Below are the elastic constant C33 and formation energy of 17 crystals that contain zinc. The values come from PET-OMat-S calculations done in UPET, not from measurement.

```
crystal     structure  C33 (GPa)  formation energy (eV/atom)
ZnCdIN            R3m      36.03                      0.1870
CaZnIN            R3m      84.63                     −0.6047
Zn4CdAu2Pd       R-3m     137.40                     −0.2404
CaZn3SeS3        P3m1     108.67                     −0.9982
HfZn2Ga        P4/mmm     154.00                     −0.3367
Zn3Te2Se         P3m1      87.99                     −0.5332
ZnBePbSe3        P3m1      73.17                     −0.5245
Mn6ZnAgC2      P4/mmm     222.41                     −0.0135
ZnAl6Hg        P4/mmm      91.08                      0.0967
MgZn3Se4        P-4m2      73.85                     −0.8399
CaZnTe2          R-3m      74.82                     −0.8295
ZnFeCo2        P4/mmm     199.70                     −0.0517
Zn6AsP3          R-3m     101.26                     −0.0064
Zn2SeS           P3m1     120.38                     −0.7525
ZnCdHg2S4        P3m1     102.09                     −0.4005
Zn2Al3Ni5      P4/mmm     164.91                     −0.4936
ZnAg2SiSe4        I-4      60.46                     −0.3900
```

Mn6ZnAgC2 has the highest elastic constant C33 in the table, 222.41 GPa, and ZnCdIN the lowest, 36.03 GPa. No clear tendency links the formation energy to the elastic constant C33 in this table.